Below are calculated maximum zone-centre phonon frequency without LO shift and Debye temperature for 15 elemental crystals. The calculations used PET-OMAD-S and ran in UPET.

| crystal | structure | max. phonon at Γ, no LO shift (cm⁻¹) | elastic Debye temperature (K) |
|---|---|---|---|
| C | P6_3/mmc | 1280.9 | 2152.47 |
| P | R-3m | 307.1 | 621.22 |
| Si | diamond | 505.9 | 568.74 |
| Si | R-3 | 488.0 | 505.45 |
| Si | Ia-3 | 464.1 | 490.90 |
| Rh | hcp | 243.8 | 453.72 |
| Tc | hcp | 191.9 | 413.64 |
| Li | hcp | 326.1 | 344.70 |
| Ge | Ia-3 | 249.9 | 275.31 |
| Ag | P6_3/mmc | 176.1 | 265.52 |
| Pd | R-3m | 197.3 | 225.10 |
| Hf | hcp | 115.7 | 216.84 |
| Te | P3_221 | 133.1 | 205.83 |
| Bi | R-3m | 91.3 | 122.24 |
| Ba | hcp | 67.8 | 89.79 |

C has the highest Debye temperature in the table, at 2152.47 K. Ba has the lowest, at 89.79 K. Crystals with a higher Debye temperature mostly have a higher maximum zone-centre phonon frequency without LO shift as well. The rule is not strict, though.

P and Si (R-3) go against the trend. The Debye temperature is 621.22 K for P and 505.45 K for Si (R-3). But the maximum zone-centre phonon frequency without LO shift is 307.1 cm⁻¹ for P and 488.0 cm⁻¹ for Si (R-3), so it is lower for P. The same happens with Rh and Li. Of the two, Rh has the higher Debye temperature (453.72 K against 344.70 K). Its maximum zone-centre phonon frequency without LO shift, though, is lower: 243.8 cm⁻¹ against 326.1 cm⁻¹.